Listed below are the volume per atom and density of 10 crystals that contain sulfur, as calculated with PBEsol in VASP. Keep in mind that the mean atomic mass comes from the chemical formula, not from the calculations.

<table>
<tr><th>crystal</th><th>structure</th><th>mean atomic mass (u)</th><th>volume per atom (Å³)</th><th>density (g/cm³)</th></tr>
<tr><td>CaS</td><td>rock salt</td><td>36</td><td>22.43</td><td>2.670</td></tr>
<tr><td>ZrS4</td><td>P1</td><td>44</td><td>23.55</td><td>3.095</td></tr>
<tr><td>LaAlS3</td><td>cubic perovskite</td><td>52</td><td>19.77</td><td>4.402</td></tr>
<tr><td>TiSeS</td><td>P3m1</td><td>53</td><td>19.71</td><td>4.462</td></tr>
<tr><td>MoS2</td><td>P-3m1</td><td>53</td><td>17.45</td><td>5.077</td></tr>
<tr><td>SnS2</td><td>CdI2 type</td><td>61</td><td>23.25</td><td>4.353</td></tr>
<tr><td>KLuS2</td><td>R-3m</td><td>70</td><td>24.03</td><td>4.806</td></tr>
<tr><td>PtS2</td><td>P6_3/mmc</td><td>86</td><td>17.64</td><td>8.133</td></tr>
<tr><td>MgPb2S3</td><td>P3m1</td><td>89</td><td>29.35</td><td>5.044</td></tr>
<tr><td>TlS</td><td>rock salt</td><td>118</td><td>23.50</td><td>8.354</td></tr>
</table>

In most cases, the crystal with the higher density also has the higher mean atomic mass. MoS2 and KLuS2 go against this tendency. With a density of 5.077 g/cm³, MoS2 is above KLuS2 (4.806 g/cm³), while the mean atomic mass of MoS2, 53 u, is lower than that of KLuS2, 70 u. For KLuS2 the atoms are heavier than for MoS2, yet the density is lower. The volume per atom explains this: 24.03 Å³ for KLuS2 against 17.45 Å³ for MoS2. Density is mass over volume per atom, so the larger volume wins. MoS2 has a density of 5.077 g/cm³ and MgPb2S3 one of 5.044 g/cm³, nearly the same. The mean atomic mass, however, comes out as 53 u for MoS2 and 89 u for MgPb2S3. The highest density in the table belongs to TlS, with 8.354 g/cm³, and the lowest to CaS, with 2.670 g/cm³.